### Calculated bulk modulus and formation energy of crystals that contain oxygen

Listed below are 14 crystals that contain oxygen together with their bulk modulus and formation energy. These quantities were computed at the SevenNet-l3i5 level, and SevenNet 0.13.0 was used for all calculations.

| crystal | structure | bulk modulus (GPa) | formation energy (eV/atom) |
|---|---|---|---|
| Rb6AlInO6 | Cm | 32 | -1.63 |
| HgBiO2 | P6_3/mmc | 79 | -0.63 |
| BaYO3 | Imma | 94 | -2.72 |
| Zr2Si2SO7 | Cm | 105 | -2.70 |
| BaSn2PbO6 | Pmm2 | 125 | -1.77 |
| ZnIn2GeO6 | R-3 | 130 | -1.48 |
| CaHf2O5 | Cmcm | 146 | -3.44 |
| Sc2GaInSi4O14 | C2 | 153 | -2.70 |
| Ba2SrTi3O9 | P-3m1 | 163 | -3.10 |
| LuNbO4 | Cmmm | 179 | -3.02 |
| Hf2SiSnO8 | Imm2 | 202 | -2.72 |
| CeZr3O8 | Pm-3m | 213 | -3.30 |
| Hf2SiGeO8 | C2/m | 222 | -2.72 |
| ZrHf4O10 | C2/m | 248 | -3.43 |

The lowest bulk modulus is obtained for Rb6AlInO6, with 32 GPa, and the highest for ZrHf4O10, with 248 GPa. On the whole, crystals with a higher formation energy are found to have a lower bulk modulus. A deviation is observed for Hf2SiGeO8 compared with CaHf2O5. Its formation energy is higher (-2.72 eV/atom against -3.44 eV/atom), but its bulk modulus (222 GPa) is higher than that of CaHf2O5 (146 GPa).